Below you find the band gap, minimum optical phonon frequency, formation energy and maximum zone-centre phonon frequency without LO shift of 8 crystals of four elements. None of these values were measured. They were calculated with LDA in the unnamed code.

```
crystal      structure  band gap (eV)  min. optical phonon at Γ (cm⁻¹)  formation energy (eV/atom)  max. phonon at Γ, no LO shift (cm⁻¹)
WSiGe2O8          Cmm2            0.0                           165.45                      -2.227                                   843
Ba2YNbO6         Fm-3m            3.1                          -111.59                      -3.475                                   829
Li2TaSbO6         C2/m            3.4                            31.12                      -2.425                                   785
HfSnPb2O6         C2/m            2.3                           -32.41                      -2.266                                   780
Ti4VCrC4          C2/m            0.0                           180.43                      -0.603                                   752
Y2ScInN4          R-3m            0.7                            96.62                      -1.565                                   594
Ga2In3As2P3       Imm2            0.4                            49.53                      -0.250                                   345
ZnCdTeSe           R3m            0.0                            34.43                      -0.413                                   191
```

Take the 4 crystals that contain oxygen. Their band gap averages 2.2 eV. The other crystals average 0.3 eV. There is a tendency in the table. Crystals with a higher minimum optical phonon frequency generally show a smaller band gap. It holds for most crystals, but not necessarily for all. Here is one exception. The minimum optical phonon frequency of Y2ScInN4 is 96.62 cm⁻¹, and that of ZnCdTeSe is 34.43 cm⁻¹. So Y2ScInN4 has the higher minimum optical phonon frequency. But the band gap of Y2ScInN4 is larger: 0.7 eV, compared with 0.0 eV for ZnCdTeSe.

Band gaps calculated with LDA are usually smaller than measured ones. Here is a simple rule for reading this table. Each negative frequency is really an imaginary one. Imaginary frequencies tell us that the structure is unstable in this form.